The table below lists the maximum shift of a host atom, gap between filled and empty levels and outward shift of the neighbours of 10 point defects in crystals that contain hafnium, all calculated with PBEsol in VASP.

| crystal | crystal structure | defect | max. shift of a host atom (Å) | gap between filled and empty levels (eV) | mean outward shift of neighbours (Å) |
|---|---|---|---|---|---|
| SrHfSb2Te2 | Pmm2 | Hf vacancy, −0.75% biaxial strain in the (100) plane, cell of 23 atoms | 0.263 | 0.000 | 0.02 |
| HfSiC2 | P6_3mc | Si-on-C antisite (next to 3 Hf and 1 Si), cell of 32 atoms | 0.626 | 0.000 | 0.32 |
| Hf4Te4SeS3 | – | Se-on-Te antisite (site 1 of 2), sheet, cell of 36 atoms | 0.039 | 0.000 | -0.02 |
| ZrHfTeO3 | – | Hf vacancy, sheet, cell of 23 atoms | 0.274 | 0.000 | 0.21 |
| Hf3N4 | Fd-3m | N vacancy, cell of 27 atoms | 0.100 | 0.000 | 0.06 |
| HfO2 | P4_2/nmc | Hf vacancy, cell of 23 atoms | 0.269 | 0.145 | 0.06 |
| Hf2SiGeO8 | I-4 | Ge-on-Hf antisite (site 2 of 2), cell of 24 atoms | 0.077 | 1.801 | -0.04 |
| ZrHf2TiO8 | Pm | Hf vacancy (site 1 of 2), cell of 23 atoms | 1.352 | 2.663 | 0.23 |
| RbHf2GaO6 | P4/mmm | O vacancy (4-fold site), cell of 29 atoms | 0.881 | 2.681 | 0.20 |
| ZrHfO4 | I4_1/a | Zr-on-Hf antisite, cell of 24 atoms | 0.018 | 4.162 | 0.02 |

Of all the entries, the Si-on-C antisite in HfSiC2 comes out with the largest outward shift of the neighbours (0.32 Å) and the Ge-on-Hf antisite in Hf2SiGeO8 with the smallest outward shift of the neighbours (-0.04 Å). Crystals with a larger maximum shift of a host atom mostly show a larger outward shift of the neighbours as well, with some exceptions. This does not hold for the Ge-on-Hf antisite in Hf2SiGeO8 and the Zr-on-Hf antisite in ZrHfO4. The maximum shift of a host atom of the Ge-on-Hf antisite in Hf2SiGeO8 is larger (0.077 Å against 0.018 Å), but its outward shift of the neighbours of -0.04 Å is smaller than the 0.02 Å of the Zr-on-Hf antisite in ZrHfO4. The Hf vacancy in ZrHfTeO3 and the Hf vacancy in HfO2 have almost the same maximum shift of a host atom (0.274 Å and 0.269 Å), but their outward shift of the neighbours differs clearly: 0.21 Å against 0.06 Å.